# Crystals that contain yttrium compared by elastic constant C12, Debye temperature and mean nearest-neighbour distance

We calculated the elastic constant C12, Debye temperature and mean nearest-neighbour distance of 8 crystals that contain yttrium with PBEsol in GPAW, and the results are listed below.

```
crystal,structure,C12 (GPa),elastic Debye temperature (K),mean nearest-neighbour distance (Å)
Y2Se3,P-3m1,55.76,190,2.819
YCd,CsCl type,54.80,239,3.190
RbYS2,R-3m,25.00,308,2.875
YAlAs2,P4/mmm,66.67,331,2.772
Sr2YFeO6,Fm-3m,83.96,490,2.076
YN,rock salt,81.98,632,2.424
YAlN2,R-3m,137.50,658,2.201
YB2C2,P4/mbm,214.88,837,1.744
```

A higher elastic constant C12 mostly goes with a smaller mean nearest-neighbour distance in this table, although the trend is not strict. Not every crystal fits, though. YCd has a higher elastic constant C12 than RbYS2 (54.80 GPa against 25.00 GPa), yet a larger mean nearest-neighbour distance (3.190 Å against 2.875 Å). Looking down the mean nearest-neighbour distance column, the largest value belongs to YCd (3.190 Å) and the smallest to YB2C2 (1.744 Å).